Listed are 7 crystals that contain selenium together with their bulk modulus, band gap, Poisson's ratio and transverse speed of sound. The numbers come from calculations with PBEsol, run in the unnamed plane-wave code.

```
crystal     structure  bulk modulus (GPa)  band gap (eV)  Poisson's ratio  transverse speed of sound (km/s)
Mg8TeSe4S3       R-3m                66.3          1.359            0.224                             3.422
ZrHfSe4        P2_1/m                70.2          0.406            0.296                             2.143
Al2Se3           Immm                56.4          0.333            0.214                             2.947
Sn4TeSeS6         R3m                38.5          0.173            0.251                             2.172
In2AgBiSe2      I-4m2                45.8          0.000            0.370                             1.430
LiScCo4Se8      F-43m                82.3          0.551            0.358                             2.110
CdAg2GeSe4      I-42m                56.4          0.000            0.379                             1.603
```

There is a general tendency for a larger band gap to go with a higher bulk modulus. Do not expect it to hold for every pair. There are exceptions, Sn4TeSeS6 among them. Its band gap (0.173 eV) is larger than that of CdAg2GeSe4 (0.000 eV), while its bulk modulus (38.5 GPa) is lower than that of CdAg2GeSe4 (56.4 GPa).